### Calculated formation energy, effective hole mass, band gap and effective electron mass of crystals that contain silicon

The following table gathers 12 crystals that contain silicon, together with their formation energy, effective hole mass, band gap and effective electron mass as calculated at the PBEsol level in VASP.

```
crystal              formation energy (eV/atom)  hole mass (mₑ)  band gap (eV)  electron mass (mₑ)
Ti4Pt4SiGe3 (P-43m)                     −0.9205           0.673           0.88                0.55
MgZnSi2N4 (Pc)                          −1.1298           1.129           3.50                0.35
SiGeSn2O8 (P2_1)                        −1.9664           1.508           1.40                0.23
GaCuSi2O6 (C2/c)                        −2.2033           4.913           2.06                0.63
MgZnSi2O6 (I222)                        −2.5858           2.598           3.93                0.49
HfSi2GeO8 (Pmm2)                        −2.6329           1.562           2.78                0.40
ZrSi3O8 (Immm)                          −2.8142           1.570           3.10                0.89
ScGaSi2O7 (C2)                          −2.8390           2.086           4.15                0.63
TiSiO4 (Pmn2_1)                         −2.9408           1.685           1.63                1.15
ZrSiO4 (P2_12_12)                       −2.9772           1.477           3.06                0.97
Ba2SiGeF12 (C2/m)                       −3.3424           3.402           6.03                0.90
Hf3SiO8 (I-42m)                         −3.4544           2.056           4.54                1.34
```

As for the effective electron mass, the two ends of the range are marked by Hf3SiO8 with 1.34 mₑ and by SiGeSn2O8 with 0.23 mₑ. As a rule, though not without exceptions, the crystals whose formation energy is higher are those whose effective electron mass is smaller. Contrary to this tendency, Ti4Pt4SiGe3 has a higher formation energy than SiGeSn2O8 (−0.9205 eV/atom against −1.9664 eV/atom), while its effective electron mass is larger (0.55 mₑ against 0.23 mₑ). Likewise, the effective electron mass of GaCuSi2O6, 0.63 mₑ, is larger than that of HfSi2GeO8, 0.40 mₑ, even though the formation energy of GaCuSi2O6 is higher (−2.2033 eV/atom versus −2.6329 eV/atom). As is usual for PBEsol, the calculated band gaps tend to be smaller than the measured ones. Keep in mind that these calculations say nothing about whether every crystal here can be made, and some are known only on paper.